### A table of density, maximum zone-centre phonon frequency without LO shift, elastic constant C11 and elastic constant C12 for crystals that contain iron

The table below lists the density, maximum zone-centre phonon frequency without LO shift, elastic constant C11 and elastic constant C12 of 7 crystals that contain iron, all calculated with MACE-MPA-0 in MACE 0.3.16.

| crystal | structure | density (g/cm³) | max. phonon at Γ, no LO shift (cm⁻¹) | C11 (GPa) | C12 (GPa) |
|---|---|---|---|---|---|
| Fe2Co3Pt3 | R3m | 13.55 | 219.9 | 344 | 159.0 |
| FeCo4Ni3 | P-4m2 | 8.76 | 246.7 | 273 | 151.5 |
| Hf2FeCuO6 | R3 | 7.96 | 602.5 | 258 | 144.7 |
| Mn2Fe3Ni4Pt | P4mm | 9.49 | 240.3 | 238 | 40.5 |
| CaTaFe4 | F-43m | 8.43 | 267.4 | 188 | 120.3 |
| FeCu3 | Cu3Au type | 8.38 | 226.3 | 162 | 118.7 |
| FeAg3 | Fm-3m | 9.35 | 159.9 | 90 | 97.9 |

At the top end of the elastic constant C12 range sits Fe2Co3Pt3 with 159.0 GPa, and at the bottom end sits Mn2Fe3Ni4Pt with 40.5 GPa. A higher elastic constant C12 mostly comes with a higher elastic constant C11 in this table, though not in every case. Exceptions exist. For FeCu3, the elastic constant C12 is 118.7 GPa and the elastic constant C11 162 GPa, for Mn2Fe3Ni4Pt they are 40.5 GPa and 238 GPa, so the elastic constant C12 of FeCu3 is higher while its elastic constant C11 is lower.